**Phosphorus-doped crystals that contain oxygen: substitution energy and density of states near the Fermi level**

This table reports calculated substitution energy and density of states near the Fermi level for 10 phosphorus-doped crystals that contain oxygen. The calculations were made with PBEsol in Quantum ESPRESSO 7.5.

| crystal | crystal structure | defect | substitution energy (eV) | DOS within 0.4 eV of the Fermi level (states/eV per atom) |
|---|---|---|---|---|
| Mg2Ag2CO | R3m | P-doped, −0.8% biaxial strain in the (0001) plane, cell of 24 atoms | -2.35 | 0.25 |
| Ga2CO | P3m1 | P-doped, cell of 36 atoms | -1.36 | 0.10 |
| ZnCuO2 | P3m1 | P-doped, cell of 36 atoms | 1.81 | 0.62 |
| Ti2CO | R-3m | P-doped, cell of 28 atoms | 2.01 | 0.43 |
| CuO | P4_2/mmc | P-doped, cell of 32 atoms | 2.02 | 0.51 |
| IrO2 | P4_2/mnm | P-doped, cell of 24 atoms | 2.41 | 0.46 |
| SrPd3O4 | Pm-3n | P-doped, cell of 32 atoms | 2.66 | 0.27 |
| OsO2 | P4_2/mnm | P-doped, cell of 24 atoms | 3.36 | 0.53 |
| KLaTa2O6 | P4/mmm | P-doped, cell of 30 atoms | 5.60 | 0.29 |
| Re2MoO9 | Cmmm | P-doped, cell of 24 atoms | 7.00 | 0.37 |

The substitution energy ranges from -2.35 eV for P-doped Mg2Ag2CO to 7.00 eV for P-doped Re2MoO9. In this table, the density of states near the Fermi level and the substitution energy show no clear relation to each other.

The defects are neutral, and their energies refer to atoms exchanged with the pure elements.